We calculated the bulk modulus and volume per atom of 14 crystals that contain platinum with PET-MAD-S 1.6+D3(BJ) in UPET, and the table summarizes the results. Keep in mind that the mean atomic mass is taken from the formula and is not an outcome of the calculations.

```
crystal,structure,mean atomic mass (u),bulk modulus (GPa),volume per atom (Å³)
Tl2Pt4Bi3I3,Cm,183.06,29.46,28.4
Rb4PdPtC4,C2/m,69.14,39.95,25.4
HfPtSe4,C2/m,114.91,31.30,23.5
ZrHfPt2Se8,C2/m,107.64,36.69,23.2
PtSn3Se2S6,Cm,75.13,41.68,22.5
Hf4PtSe2S8,Cm,88.23,33.63,22.4
ZrPtSe2S2,Pm,84.73,35.65,22.2
PtSnS4,P2/m,73.67,45.77,20.7
HfPtS4,C2/m,83.64,40.01,20.6
ZrPtGe,half-Heusler,119.64,149.99,19.3
TiPtS4,P2/m,61.86,39.19,19.0
PdPt3S8,R-3m,79.01,59.16,18.9
Ti3Pt3SiGe2,C222_1,100.24,169.30,17.0
Ti2Pt2SiGe,P-4m2,97.77,172.49,16.9
```

The volume per atom and the bulk modulus tend to move in opposite directions here: a larger volume per atom usually comes with a lower bulk modulus. Compare Rb4PdPtC4 with Hf4PtSe2S8. Although Rb4PdPtC4 has the larger volume per atom (25.4 Å³ versus 22.4 Å³), its bulk modulus of 39.95 GPa is higher than the 33.63 GPa of Hf4PtSe2S8. With volumes per atom of 19.3 Å³ and 19.0 Å³, ZrPtGe and TiPtS4 are hardly different in this respect. Their bulk moduli, 149.99 GPa and 39.19 GPa, are clearly apart. If we separate out the 3 crystals that contain germanium, their mean bulk modulus comes to 163.93 GPa, against 39.32 GPa for the rest.